Minimum direct gap, ionisation energy and electron affinity of films that contain tin, calculated values

Calculations with LDA in VASP supply the minimum direct gap, ionisation energy and electron affinity of the 6 films that contain tin shown below. Structural relaxation preceded these calculations and was carried out with PBEsol.

```
crystal         crystal structure             film  minimum direct gap (eV)  ionisation energy (eV)  electron affinity (eV)
GeSn(100)                    Pmma  8.6 Å, H-capped                      0.7                     4.6                    4.00
SiGe2Sn(11-20)                R3m  8.2 Å, H-capped                      1.1                     4.7                    3.71
GeSnTeS(11-20)                R3m            4.1 Å                      1.3                     5.0                    4.07
SnC(110)              zinc blende  3.6 Å, H-capped                      3.3                     5.2                    2.27
HfSnO4(100)                  Cmmm            6.8 Å                      1.8                     8.0                    6.33
GeSnO4(110)                I4_1md            6.9 Å                      1.8                     8.4                    6.56
```

In general, a higher ionisation energy is accompanied by a larger minimum direct gap, though the relation is not strict. An exception is found in GeSnO4(110) and SnC(110). The ionisation energy of GeSnO4(110) is higher (8.4 eV against 5.2 eV), but its minimum direct gap, at 1.8 eV, is smaller than that of SnC(110), at 3.3 eV.